Crystals of space group Pmm2 that contain phosphorus compared by density and lattice parameter a

Calculations with rev-vdW-DF2, run in CP2K 2026.2, supplied the density and lattice parameter a of the 15 crystals of space group Pmm2 that contain phosphorus collected in the table below. Unlike the other columns, the mean atomic mass needs no calculation of this kind, since it comes straight from the formula.

| crystal | density (g/cm³) | a (Å) | mean atomic mass (u) |
|---|---|---|---|
| GaInSbP | 4.96 | 4.2623 | 84.32 |
| Al4SbAs2P | 3.50 | 4.1006 | 51.31 |
| BaPbPI | 4.28 | 4.3905 | 125.60 |
| Al2B2PN3 | 3.20 | 2.8381 | 18.57 |
| Al3InAsP3 | 3.32 | 4.0027 | 45.45 |
| Al3InP3N | 3.35 | 3.7891 | 37.84 |
| ZnSnAsP | 4.84 | 4.1391 | 72.50 |
| SrPbPI | 4.17 | 4.3242 | 113.17 |
| Al3InSbP3 | 3.51 | 4.0904 | 51.31 |
| AlGaSbP | 4.12 | 4.1319 | 62.36 |
| AlGaBiP | 5.28 | 4.1848 | 84.16 |
| TaNbP2 | 8.73 | 3.3231 | 83.95 |
| Al2Ga2PN3 | 4.21 | 3.3458 | 33.30 |
| Al2In2PN3 | 4.86 | 3.4323 | 44.57 |
| Al4Bi2SbP | 4.84 | 4.3528 | 84.83 |

There is a general trend linking the two properties. Crystals whose mean atomic mass is higher mostly have a lattice parameter a that is larger too. TaNbP2 and Al3InAsP3 go against the tendency: TaNbP2 has the higher mean atomic mass of the two (83.95 u against 45.45 u), while its lattice parameter a is smaller (3.3231 Å against 4.0027 Å).

A near tie in mean atomic mass (84.16 u for AlGaBiP, 83.95 u for TaNbP2) does not carry over to the lattice parameter a, which is 4.1848 Å for AlGaBiP and 3.3231 Å for TaNbP2. The lattice parameter a spans a range from 2.8381 Å for Al2B2PN3 up to 4.3905 Å for BaPbPI.